Computed effective electron mass and shear modulus across crystals of three elements

The values below are effective electron mass and shear modulus of 8 crystals of three elements, computed with PBEsol as implemented in VASP.

| crystal | structure | electron mass (mₑ) | shear modulus (GPa) |
|---|---|---|---|
| Rb4ZnP2 | R-3m | 0.261 | 7.7 |
| Mg3Hg2Te5 | I-4m2 | 0.088 | 12.5 |
| Ca4Te3S | Pm-3m | 0.338 | 27.8 |
| AlGaS5 | I-4 | 0.622 | 28.3 |
| SrPbF4 | R-3m | 0.594 | 28.7 |
| BaSr3O4 | Pm-3m | 0.499 | 52.0 |
| NaNbS2 | P6_3/mmc | 0.539 | 52.9 |
| GeSn5N8 | F-43m | 0.102 | 107.4 |

The effective electron mass does not follow the shear modulus in any clear way here. The mean effective electron mass is 0.500 mₑ among the 3 crystals that contain sulfur and 0.309 mₑ among the others. Of all entries, AlGaS5 has the largest effective electron mass, 0.622 mₑ, and Mg3Hg2Te5 the smallest, 0.088 mₑ. The effective electron mass of Ca4Te3S is 0.338 mₑ and that of AlGaS5 is 0.622 mₑ, although their shear modulus is nearly the same: 27.8 GPa against 28.3 GPa.